A computational survey of minimum direct gap and mean nearest-neighbour distance in crystals of space group P321

For 9 crystals of space group P321, the table lists the minimum direct gap and mean nearest-neighbour distance as computed with PBEsol. I ran all calculations in GPAW.

```json
[
  {"crystal": "SiCO4", "minimum direct gap (eV)": 5.857, "mean nearest-neighbour distance (Å)": 1.4804},
  {"crystal": "Si3GeO8", "minimum direct gap (eV)": 4.560, "mean nearest-neighbour distance (Å)": 1.6359},
  {"crystal": "HfGeO4", "minimum direct gap (eV)": 3.698, "mean nearest-neighbour distance (Å)": 1.8342},
  {"crystal": "SiGeO4", "minimum direct gap (eV)": 3.657, "mean nearest-neighbour distance (Å)": 1.6781},
  {"crystal": "TiSiO4", "minimum direct gap (eV)": 3.632, "mean nearest-neighbour distance (Å)": 1.7012},
  {"crystal": "TiGeO4", "minimum direct gap (eV)": 3.615, "mean nearest-neighbour distance (Å)": 1.7789},
  {"crystal": "GeSnO4", "minimum direct gap (eV)": 2.295, "mean nearest-neighbour distance (Å)": 1.8275},
  {"crystal": "SnSiO4", "minimum direct gap (eV)": 2.264, "mean nearest-neighbour distance (Å)": 1.7507},
  {"crystal": "Cs3Sb2Cl9", "minimum direct gap (eV)": 2.215, "mean nearest-neighbour distance (Å)": 2.8189}
]
```

I find the largest minimum direct gap for SiCO4 and the smallest for Cs3Sb2Cl9, at 5.857 eV and 2.215 eV respectively. Crystals with a larger mean nearest-neighbour distance tend to have a smaller minimum direct gap. An exception: HfGeO4 has a larger mean nearest-neighbour distance than SnSiO4 (1.8342 Å against 1.7507 Å), yet its minimum direct gap of 3.698 eV is larger than the 2.264 eV of SnSiO4. The mean minimum direct gap is 3.994 eV for the 5 crystals that contain silicon and 2.956 eV for those that do not.